Each row of the table is one of 7 point defects in crystals that contain aluminium, and the columns give the distance to the site's neighbours and maximum atomic spin moment. All values come from calculations with r2SCAN, run in the unnamed code.

| crystal | crystal structure | defect | mean distance to neighbours (Å) | max. spin moment of an atom (μB) |
|---|---|---|---|---|
| TaNb3Al12 | P2/m | Ni-doped, cell of 32 atoms | 2.7845 | 0.7 |
| AlInIr6 | P4/mmm | Co-doped, cell of 32 atoms | 2.7715 | 1.9 |
| LaAlO3 | R-3c | Er-doped, cell of 40 atoms | 2.6380 | 2.9 |
| AlAs | zinc blende | Ni-doped, cell of 32 atoms | 2.3744 | 1.3 |
| AlP | zinc blende | Ni-doped, cell of 54 atoms | 2.2904 | 1.3 |
| Al2O3 | C2/m | Er-doped, cell of 60 atoms | 2.0394 | 2.9 |
| AlN | zinc blende | Zn-doped, cell of 54 atoms | 2.0033 | 0.1 |

The distance to the site's neighbours ranges from 2.0033 Å for Zn-doped AlN to 2.7845 Å for Ni-doped TaNb3Al12. In this table, the maximum atomic spin moment and the distance to the site's neighbours show no clear relation to each other.